# A look at formation energy, volume per atom and maximum zone-centre phonon frequency without LO shift in crystals of four elements

The table below gathers 9 crystals of four elements and gives their formation energy, volume per atom and maximum zone-centre phonon frequency without LO shift, all calculated with PBEsol in VASP.

```
crystal     structure  formation energy (eV/atom)  volume per atom (Å³)  max. phonon at Γ, no LO shift (cm⁻¹)
K2SnAs2S6         P-3                       −0.63                25.303                                   387
AlGaSbN          Pmm2                       −0.18                18.224                                   710
MgAl2AgAu2      P-3m1                       −0.41                16.541                                   273
Ba2LaSbO6       Fm-3m                       −2.73                16.046                                   744
Ba2YSbO6        Fm-3m                       −2.83                14.810                                   758
LuTaGe2O6       Fm-3m                       −2.06                13.444                                   913
YSc2In2N5        R-3m                       −1.12                12.345                                   600
Sc2Al2InN5       Immm                       −1.20                10.475                                   718
ZrSi2GeO8         I-4                       −2.56                 9.402                                   916
```

Of all the crystals listed, ZrSi2GeO8 has the highest maximum zone-centre phonon frequency without LO shift, namely 916 cm⁻¹, and MgAl2AgAu2 the lowest, namely 273 cm⁻¹. There is a general trend linking the two properties. Crystals whose maximum zone-centre phonon frequency without LO shift is higher mostly have a formation energy that is lower. Not every crystal follows suit. Although AlGaSbN exceeds K2SnAs2S6 in maximum zone-centre phonon frequency without LO shift, with 710 cm⁻¹ against 387 cm⁻¹, its formation energy of −0.18 eV/atom is higher than that of K2SnAs2S6, which is −0.63 eV/atom. Also at odds with the trend are LuTaGe2O6 and Ba2LaSbO6. The maximum zone-centre phonon frequency without LO shift of LuTaGe2O6 is higher (913 cm⁻¹ against 744 cm⁻¹ for Ba2LaSbO6), and yet Ba2LaSbO6 shows a formation energy of −2.73 eV/atom while that of LuTaGe2O6 is −2.06 eV/atom, so it is LuTaGe2O6 whose formation energy is higher. Among the 4 entries that contain oxygen, the mean maximum zone-centre phonon frequency without LO shift is 833 cm⁻¹, while for the others it is 538 cm⁻¹.